# Crystals that contain oxygen: volume per atom, density and formation energy

This table contains 17 crystals that contain oxygen with their volume per atom, density and formation energy, calculated with r2SCAN+D4 in the unnamed code. Unlike the other columns, mean atomic mass does not come from the calculations but from the formula.

```
crystal	structure	volume per atom (Å³)	density (g/cm³)	mean atomic mass (u)	formation energy (eV/atom)
LiBiO2	P4mm	14.127	7.3	62.0	-1.56
LaO2	I4/mmm	13.540	7.0	57.0	-2.67
SrCd2O3	Immm	14.792	6.7	60.1	-1.79
In2O3	P-4m2	13.961	6.6	55.5	-1.50
Cu8SeO3	F-43m	14.985	5.9	52.9	-0.22
GaCuO2	P3m1	11.757	5.8	41.3	-1.19
CsTe2O6	Fd-3m	15.731	5.7	53.8	-1.32
Cu8SeSO2	F-43m	16.357	5.5	54.3	-0.24
ZnAlGaO4	Imma	9.786	5.5	32.3	-2.50
AlGa3O6	Cm	10.081	5.5	33.2	-2.44
KAg2AsO4	I-42m	15.061	5.4	49.2	-1.17
BiSbP2O8	Pm	13.372	5.4	43.4	-2.09
CsS2O6	Fd-3m	10.938	4.9	32.6	-0.74
Sr3Al2O6	I4/mmm	12.802	4.9	37.5	-3.21
Zn2AlAgS3O	Cm	17.813	4.4	47.2	-1.17
NaAlO2	R-3m	9.313	3.7	20.5	-2.82
Na2H6SeSO10	P1	10.881	2.5	16.2	-1.31
```

The largest volume per atom in the table is that of Zn2AlAgS3O (17.813 Å³), the smallest that of NaAlO2 (9.313 Å³). A larger volume per atom mostly goes with a higher mean atomic mass. Zn2AlAgS3O and LiBiO2 do not follow this tendency. The volume per atom of Zn2AlAgS3O is larger (17.813 Å³ vs. 14.127 Å³), yet its mean atomic mass is lower than that of LiBiO2 (47.2 u vs. 62.0 u). Crystals that contain gallium (3 entries) have a mean volume per atom of 10.541 Å³, the others one of 13.834 Å³.